Below are the calculated volume per atom, band gap and density of 7 crystals of two elements. The calculations used HISS+SOC as implemented in the unnamed code.

```
crystal	structure	volume per atom (Å³)	band gap (eV)	density (g/cm³)
PtBi	NiAs type	22.43	0.0	14.957
PtSb	NiAs type	20.26	0.0	12.982
PtAs	NiAs type	17.21	0.0	13.023
PtSn	NiAs type	19.87	0.0	13.111
InSb	zinc blende	34.33	0.5	5.722
InAs	zinc blende	27.85	0.7	5.657
CdS	wurtzite	25.05	2.7	4.789
```

The highest density in the table belongs to PtBi (14.957 g/cm³), the lowest to CdS (4.789 g/cm³). On the whole, band gap and density move in opposite directions here: where the band gap is larger, the density is mostly lower. Of the crystals in the table, 4 contain platinum. Their mean density is 13.518 g/cm³, against 5.389 g/cm³ for the others. Within the series PtAs 13.023 g/cm³, PtSb 12.982 g/cm³, PtBi 14.957 g/cm³, where one element is replaced by the next one down its group, the density follows no steady direction.